Table of density and volume per atom for crystals that contain tin

Calculated values of the density and volume per atom for 10 crystals that contain tin are collected in the table. The calculations used vdW-DF3-opt1 in Quantum ESPRESSO. Only the formula is needed for the mean atomic mass, so it does not depend on the calculations.

<table>
<tr><th>crystal</th><th>structure</th><th>mean atomic mass (u)</th><th>density (g/cm³)</th><th>volume per atom (Å³)</th></tr>
<tr><td>ZrNi2Sn</td><td>P6_3/mmc</td><td>82</td><td>8.742</td><td>15.54</td></tr>
<tr><td>NiAgSn</td><td>I4/mmm</td><td>95</td><td>9.191</td><td>17.18</td></tr>
<tr><td>Ba3ZrSn2O9</td><td>P-3m1</td><td>59</td><td>6.816</td><td>14.37</td></tr>
<tr><td>CdSn4Se5</td><td>I4/m</td><td>98</td><td>6.261</td><td>26.05</td></tr>
<tr><td>Cu2ZnSnS4</td><td>I-4</td><td>55</td><td>4.639</td><td>19.66</td></tr>
<tr><td>Ba2TiSnO6</td><td>Fm-3m</td><td>54</td><td>6.662</td><td>13.39</td></tr>
<tr><td>BaSnO3</td><td>R-3c</td><td>61</td><td>7.093</td><td>14.24</td></tr>
<tr><td>SnO2</td><td>Pbca</td><td>50</td><td>6.508</td><td>12.82</td></tr>
<tr><td>NiAuSn</td><td>I4/mmm</td><td>125</td><td>12.049</td><td>17.20</td></tr>
<tr><td>Ba3HfSn2O9</td><td>P-3m1</td><td>65</td><td>7.544</td><td>14.26</td></tr>
</table>

The volume per atom ranges from 12.82 Å³ for SnO2 to 26.05 Å³ for CdSn4Se5. On the whole, the volume per atom is larger where the mean atomic mass is higher. Against this tendency, ZrNi2Sn has a higher mean atomic mass than Cu2ZnSnS4 (82 u against 55 u) and still a smaller volume per atom (15.54 Å³ against 19.66 Å³).